Here are 12 crystals that contain cobalt with their degree of spin polarisation near the Fermi level, net spin moment per atom and density of states near the Fermi level. The values come from revPBE calculations run in VASP. All structures come from an earlier relaxation with PBE. The mean atomic mass is simply taken from each formula and isn't part of the calculated results.

```
crystal	degree of spin polarisation (%)	mean atomic mass (u)	net moment per atom (μB)	DOS within 0.2 eV of the Fermi level (states/eV per atom)
Fe2CoCu (Pmmm)	61.24	58.54	1.69	0.9
MnCoPd2 (Pmmm)	64.79	81.68	1.60	0.8
Co3Rh (Cu3Au type)	56.63	69.93	1.52	1.3
Co3Rh (Cmmm)	59.78	69.93	1.47	1.3
Co3Rh (P-6m2)	47.49	69.93	1.43	1.0
FeCoB (Fmmm)	26.25	41.86	1.01	0.7
Fe2CoNiB2 (Fmm2)	38.37	41.82	0.86	0.9
MnCoB (Fmmm)	3.16	41.56	0.79	0.8
CoRuB (Fmmm)	25.59	56.94	0.51	0.9
CoPdB (Fmmm)	49.51	58.72	0.35	0.9
CoNiB (Fmmm)	26.94	42.81	0.24	0.9
Al4CoNi2Pt (I4/mmm)	20.22	59.92	0.13	0.5
```

The largest net spin moment per atom belongs to Fe2CoCu (1.69 μB), the smallest to Al4CoNi2Pt (0.13 μB). Net spin moment per atom and degree of spin polarisation near the Fermi level tend to move together here. The crystals with a larger net spin moment per atom mostly show a higher degree of spin polarisation near the Fermi level. Compare FeCoB and CoPdB: FeCoB has a net spin moment per atom of 1.01 μB and CoPdB one of 0.35 μB, so FeCoB has the larger net spin moment per atom. Its degree of spin polarisation near the Fermi level is lower, though: 26.25 % for FeCoB, 49.51 % for CoPdB. For the 3 crystals that contain nickel, the net spin moment per atom averages 0.41 μB. The others average 1.15 μB.